Calculations with PBE in Quantum ESPRESSO provide the change in volume per atom and density of states near the Fermi level of the 12 point defects in crystals that contain nitrogen compiled below.

```
crystal    crystal structure                                           defect  change in volume (%)  DOS within 0.4 eV of the Fermi level (states/eV per atom)
Ti8CN7                  Cmmm                                          14.3% P                   7.7                                                      0.428
Ta2AlMoN2               P4mm                        S-doped, cell of 24 atoms                   3.9                                                      0.458
Zr5C2N3                 R-3m                                            25% P                   3.9                                                      0.297
Zr2HfTiN4               Pmm2                                         12.5% Bi                   2.7                                                      0.351
TiMo3CN3                P3m1                                          16.7% B                   2.6                                                      0.482
MgHf2IN3              P4/mmm                       Bi-doped, cell of 28 atoms                   2.1                                                      0.254
WMoN2                   P3m1                                         12.5% In                   2.1                                                      0.372
NbCrN                 P4/nmm  25% Cu, −1.2% biaxial strain in the (001) plane                   1.1                                                      0.474
ZrHf2CN                  R3m                                          14.3% B                   0.7                                                      0.521
Ti2NbN3                P-3m1                        C-doped, cell of 24 atoms                   0.5                                                      0.422
Hf2Nb3WN6               P3m1                                         16.7% Ta                   0.0                                                      0.317
TaN                 P6_3/mmc                       Mn-doped, cell of 32 atoms                  -0.9                                                      0.286
```

Among the entries, the highest density of states near the Fermi level belongs to ZrHf2CN with 14.3% B, at 0.521 states/eV per atom, and the lowest to Bi-doped MgHf2IN3, at 0.254 states/eV per atom. The table reveals no consistent connection between change in volume per atom and density of states near the Fermi level.